# Calculated mean nearest-neighbour distance and density of crystals of space group P-3m1

PET-OMAD-S calculations in UPET give the mean nearest-neighbour distance and density of the 15 crystals of space group P-3m1 listed here. The mean atomic mass needs no calculation beyond the formula.

| crystal | mean nearest-neighbour distance (Å) | mean atomic mass (u) | density (g/cm³) |
|---|---|---|---|
| TaAl | 2.8049 | 104 | 10.203 |
| Hg3SeS2 | 2.7451 | 124 | 9.794 |
| CaHg2Bi2 | 3.0029 | 172 | 9.677 |
| Y3Ag2Ir | 2.9919 | 112 | 8.712 |
| Ba2SrHg3 | 3.4516 | 161 | 8.098 |
| ZnPb2Te2S | 2.8979 | 128 | 7.869 |
| Zr2Nb4C3 | 2.2051 | 66 | 7.414 |
| SbTe | 3.0165 | 125 | 6.675 |
| Sn2C | 2.3726 | 83 | 6.205 |
| Sc4Mn7Al | 2.5264 | 49 | 5.935 |
| Al2CuPd | 2.5048 | 56 | 5.906 |
| MgCu2N2 | 2.0192 | 36 | 5.861 |
| LaAl2Ge2 | 2.6628 | 68 | 5.116 |
| Na2PtC2 | 1.9598 | 53 | 4.849 |
| Sc2O3 | 2.0932 | 28 | 4.232 |

In most cases, the crystals with the higher density also have the higher mean atomic mass. Exceptions exist. For TaAl, the density is 10.203 g/cm³ and the mean atomic mass 104 u, for Ba2SrHg3 they are 8.098 g/cm³ and 161 u, so the density of TaAl is higher while its mean atomic mass is lower. The lower density of Ba2SrHg3 compared with TaAl comes from its volume per atom, 32.95 Å³ against 16.92 Å³. This more than offsets its heavier atoms. For the 3 crystals that contain mercury, the mean density is 9.190 g/cm³. For the rest it is 6.581 g/cm³. The density ranges from 4.232 g/cm³ for Sc2O3 to 10.203 g/cm³ for TaAl.